This page collects calculated values of electron affinity, band gap and ionisation energy for 10 films with (11-20) faces that contain chlorine. All calculations were carried out in VASP with r2SCAN. The geometries were taken from an earlier relaxation performed with PBEsol.

| crystal | crystal structure | film | electron affinity (eV) | band gap (eV) | ionisation energy (eV) |
|---|---|---|---|---|---|
| LiAgCl2(11-20) | R3m | 8.0 Å | 3.458 | 3.321 | 6.780 |
| K2BrCl(11-20) | R-3m | 9.0 Å | 1.109 | 4.848 | 5.958 |
| Li4NCl(11-20) | R-3m | 7.2 Å | 1.723 | 1.804 | 3.527 |
| YZrHCl(11-20) | R3m | 7.0 Å | 2.707 | 0.176 | 2.883 |
| Cs2TiPCl(11-20) | P-6m2 | 6.4 Å | 2.441 | 0.498 | 2.939 |
| PbHCl(11-20) | P6_3/mmc | 7.8 Å | 3.219 | 1.331 | 4.550 |
| Cd2PCl(11-20) | R3m | 8.6 Å | 4.194 | 1.340 | 5.535 |
| Li3AgPCl(11-20) | R3m | 14.2 Å | 2.619 | 1.836 | 4.456 |
| Cd2AsCl(11-20) | P3m1 | 4.4 Å | 3.615 | 2.118 | 5.733 |
| Tl2BrCl(11-20) | R-3m | 9.1 Å | 2.404 | 3.322 | 5.726 |

In general, the ionisation energy rises with the band gap, though not in every case. One departure concerns Li4NCl(11-20) and PbHCl(11-20). The band gap is 1.804 eV for Li4NCl(11-20) and 1.331 eV for PbHCl(11-20), while the ionisation energy is 3.527 eV and 4.550 eV respectively, so the ionisation energy of Li4NCl(11-20) is lower despite the larger band gap. A second departure is seen for Li3AgPCl(11-20) relative to Cd2PCl(11-20): the band gap of Li3AgPCl(11-20) is larger, 1.836 eV versus 1.340 eV, whereas its ionisation energy is lower, 4.456 eV versus 5.535 eV. The highest ionisation energy in the table belongs to LiAgCl2(11-20) (6.780 eV), and the lowest to YZrHCl(11-20) (2.883 eV).